The table lists 15 point defects in crystals that contain gallium together with their maximum shift of a host atom and outward shift of the neighbours, calculated with r2SCAN in VASP.

| crystal | crystal structure | defect | max. shift of a host atom (Å) | mean outward shift of neighbours (Å) |
|---|---|---|---|---|
| Al4GaInAs6 | C222 | As vacancy (next to 2 Al, 1 Ga and 1 In), cell of 23 atoms | 0.96 | -0.154 |
| GaBN2 | P3m1 | B vacancy, cell of 35 atoms | 0.41 | 0.039 |
| AlGaIn4Sb6 | Pm | In vacancy (site 4 of 4), cell of 23 atoms | 0.34 | -0.245 |
| GaCuS2 | P4/mmm | S-on-Cu antisite, cell of 32 atoms | 0.32 | 0.042 |
| AlGa2InO6 | R3 | Al vacancy, cell of 39 atoms | 0.30 | 0.210 |
| GaAlP2 | R3m | P vacancy (next to 1 Al and 3 Ga), cell of 31 atoms | 0.27 | -0.117 |
| AlGaIn2O6 | P-6m2 | In vacancy, cell of 29 atoms | 0.25 | 0.236 |
| Ga5InN6 | Cm | Ga vacancy (site 2 of 5), cell of 23 atoms | 0.20 | 0.149 |
| AlGaAsP | Pmm2 | Ga-on-As antisite, cell of 32 atoms | 0.19 | 0.017 |
| Al3GaSb2As2 | Pm | As-on-Sb antisite (site 2 of 2), cell of 32 atoms | 0.15 | -0.144 |
| Ga2AsP | R3m | Ga-on-As antisite, cell of 28 atoms | 0.08 | -0.011 |
| Ga2In4As3P3 | Cm | As-on-P antisite (site 3 of 3), cell of 24 atoms | 0.06 | 0.053 |
| ScAl2GaSe6 | R3 | Ga-on-Al antisite (site 1 of 2), cell of 40 atoms | 0.05 | 0.032 |
| Sc3GaN4 | P4/mmm | Ga-on-Sc antisite (site 2 of 2), cell of 32 atoms | 0.03 | -0.017 |
| Al5GaP6 | P31m | Ga-on-Al antisite (site 1 of 2), cell of 36 atoms | 0.00 | 0.000 |

The outward shift of the neighbours ranges from -0.245 Å for the In vacancy in AlGaIn4Sb6 to 0.236 Å for the In vacancy in AlGaIn2O6. The maximum shift of a host atom gives no reliable indication of the outward shift of the neighbours in this set.